The table below contains 14 iodine-doped crystals. For each of them it gives the substitution energy and distance to the site's neighbours, which were calculated with PET-OMat-S using UPET.

| crystal | crystal structure | defect | substitution energy (eV) | mean distance to neighbours (Å) |
|---|---|---|---|---|
| Al2S3 | Cc | I-doped, cell of 30 atoms | 1.309 | 2.625 |
| ZrTe | NiAs type | I-doped, cell of 36 atoms | 1.155 | 3.001 |
| Zn3SeS2 | P3m1 | I-doped, cell of 48 atoms | 1.115 | 2.776 |
| SiSeS | – | I-doped, sheet, cell of 36 atoms | 0.415 | 2.909 |
| Sn2SeS3 | Imm2 | I-doped, cell of 24 atoms | 0.172 | 3.080 |
| CdCu2SnTe2Se2 | Fmm2 | I-doped, cell of 32 atoms | 0.164 | 2.893 |
| MnCd3Te4 | Pmm2 | I-doped, cell of 32 atoms | 0.080 | 3.098 |
| Cd6Te2SeS3 | P3m1 | I-doped, cell of 36 atoms | 0.003 | 3.073 |
| Hf2Te3S3 | – | I-doped, sheet, cell of 32 atoms | -0.016 | 3.062 |
| CdHgS2 | R3m | I-doped, cell of 28 atoms | -0.031 | 3.055 |
| BiSb3Te6 | – | I-doped, sheet, cell of 20 atoms | -0.088 | 3.240 |
| InTe | rock salt | I-doped, cell of 32 atoms | -0.126 | 3.298 |
| MgHgTeSe | R3m | I-doped, cell of 32 atoms | -0.274 | 3.101 |
| GeSeS | – | I-doped, sheet, cell of 36 atoms | -0.347 | 3.046 |

The substitution energy ranges from -0.347 eV for I-doped GeSeS to 1.309 eV for I-doped Al2S3. Crystals with a higher substitution energy mostly have a smaller distance to the site's neighbours, though not in every case. Not every pair follows the trend. I-doped MnCd3Te4, whose substitution energy is higher than that of I-doped GeSeS (0.080 eV versus -0.347 eV), has a distance to the site's neighbours of 3.098 Å, which is larger than the 3.046 Å found for I-doped GeSeS.